This table holds 10 crystals that contain niobium. For each one it gives the formation energy and density of states near the Fermi level, as calculated with PBEsol in ABINIT. Keep in mind that these calculations do not show whether every crystal can be made. Some exist only on paper.

```
crystal	structure	formation energy (eV/atom)	DOS within 0.2 eV of the Fermi level (states/eV per atom)
NbVMo2	F-43m	-0.0801	0.7
TaNbC2	P-6m2	-0.2412	0.8
Nb2SiC	P-6m2	-0.3825	0.4
Nb2SnC	P6_3/mmc	-0.5372	0.4
NbMoSi	P-62m	-0.6032	0.4
Nb4C3	R-3m	-0.6239	0.4
HfNbAlC	P-3m1	-0.6568	0.3
TiTa2NbC4	R3m	-0.7651	0.3
TiNbN2	P-3m1	-1.6214	0.4
HfTi2NbN4	P4mm	-1.7555	0.4
```

The density of states near the Fermi level and the formation energy tend to rise together. A higher density of states near the Fermi level usually comes with a higher formation energy. Among the departures from this tendency is HfTi2NbN4. Its density of states near the Fermi level of 0.4 states/eV per atom exceeds the 0.3 states/eV per atom of HfNbAlC, whereas its formation energy (-1.7555 eV/atom) is lower than the -0.6568 eV/atom found for HfNbAlC. Of all crystals here, NbVMo2 has the highest formation energy. Its value is -0.0801 eV/atom. The lowest formation energy belongs to HfTi2NbN4, with -1.7555 eV/atom.